For this comparison I took 8 crystals of space group R3m and calculated their elastic constant C12 and longitudinal speed of sound with PBE+D3(BJ), using VASP.

| crystal | C12 (GPa) | longitudinal speed of sound (km/s) |
|---|---|---|
| ZnSiN2 | 116.4 | 8.0 |
| GaBP2 | 47.6 | 7.6 |
| Mg2PBr | 40.5 | 4.3 |
| As2Te2Se | 30.7 | 3.8 |
| Mg2AsBr | 38.2 | 3.8 |
| AsPTe2Se | 23.6 | 3.8 |
| Mg2AsI | 33.5 | 3.4 |
| BiPTe2S | 30.3 | 3.4 |

I see a general tendency for the elastic constant C12 to be higher when the longitudinal speed of sound is higher. It is a tendency, not a law. The tendency does not hold for AsPTe2Se compared with Mg2AsI. Although the longitudinal speed of sound of AsPTe2Se is higher (3.8 km/s against 3.4 km/s), its elastic constant C12, 23.6 GPa, is lower than the 33.5 GPa of Mg2AsI. If I sort the table by elastic constant C12, ZnSiN2 comes out on top at 116.4 GPa and AsPTe2Se at the bottom at 23.6 GPa.